Crystals of three elements: density of states near the Fermi level and Fermi velocity

The table below lists the density of states near the Fermi level and Fermi velocity of 12 crystals of three elements, which we calculate with LDA in Quantum ESPRESSO 7.5. The crystal structures used here are relaxed beforehand with PBEsol. Unlike the other values, the mean atomic mass follows directly from the formula.

| crystal | DOS within 0.2 eV of the Fermi level (states/eV per atom) | mean atomic mass (u) | mean Fermi velocity (×10⁵ m/s) |
|---|---|---|---|
| Mn2CrSi (Heusler) | 0.9 | 47.49 | 2.3 |
| CoNi2Pd (P3m1) | 1.4 | 70.68 | 2.5 |
| CoCuRu2 (Pmm2) | 1.2 | 81.15 | 2.5 |
| Ti2CuRu (P4mm) | 0.9 | 65.09 | 2.8 |
| CoCu2Mo (P4mm) | 0.7 | 70.49 | 3.2 |
| HfTeO (P3m1) | 0.4 | 107.36 | 3.3 |
| TiWN2 (R-3m) | 0.5 | 64.93 | 6.1 |
| NbMoN2 (P-3m1) | 0.4 | 54.22 | 6.1 |
| TiTaC2 (R-3m) | 0.3 | 63.21 | 6.7 |
| TaNbC2 (R-3m) | 0.3 | 74.47 | 7.5 |
| Au2PtSn (Heusler) | 0.4 | 176.93 | 7.6 |
| MnAlAu2 (Heusler) | 0.4 | 118.97 | 7.8 |

Crystals with a higher Fermi velocity mostly have a lower density of states near the Fermi level. One departure is seen for MnAlAu2, whose Fermi velocity of 7.8 ×10⁵ m/s is higher than the 6.7 ×10⁵ m/s of TiTaC2, while its density of states near the Fermi level of 0.4 states/eV per atom is higher than the 0.3 states/eV per atom of TiTaC2. Of all crystals in the table, MnAlAu2 has the highest Fermi velocity (7.8 ×10⁵ m/s) and Mn2CrSi the lowest (2.3 ×10⁵ m/s). Averaging the Fermi velocity gives 2.7 ×10⁵ m/s over the 3 crystals that contain cobalt and 5.6 ×10⁵ m/s over the others.